### Table of elastic constant C13 and shear modulus for crystals that contain germanium

This data set lists the elastic constant C13 and shear modulus of 11 crystals that contain germanium. All values were calculated with r2SCAN in GPAW.

```
crystal    structure  C13 (GPa)  shear modulus (GPa)
MgGeP2         I-42d         59                34.95
ZnGeAs2        I-42d         51                44.63
SiGe        wurtzite         28                62.78
ZnGeP2         I-42d         61                55.65
SrLi2GeS4      I-42m         30                25.36
CoGe2         I4/mcm         84                77.88
SrGaGeH         P3m1         21                43.11
SiGe3          P-4m2         49                58.93
NbGe2         P6_222         74               118.26
WGe          WC type        192               111.98
GeS2           I-42d         25                16.19
```

As a rule, though not without exception, a higher shear modulus is accompanied by a higher elastic constant C13 in this set. One counter-example is SiGe, whose shear modulus of 62.78 GPa is higher than the 34.95 GPa of MgGeP2. Even so, its elastic constant C13 is lower, at 28 GPa compared with 59 GPa. Likewise, SrGaGeH has a higher shear modulus than SrLi2GeS4 (43.11 GPa versus 25.36 GPa), whilst its elastic constant C13 is lower (21 GPa versus 30 GPa). At 192 GPa, the elastic constant C13 of WGe is the highest in the table, whereas that of SrGaGeH, at 21 GPa, is the lowest.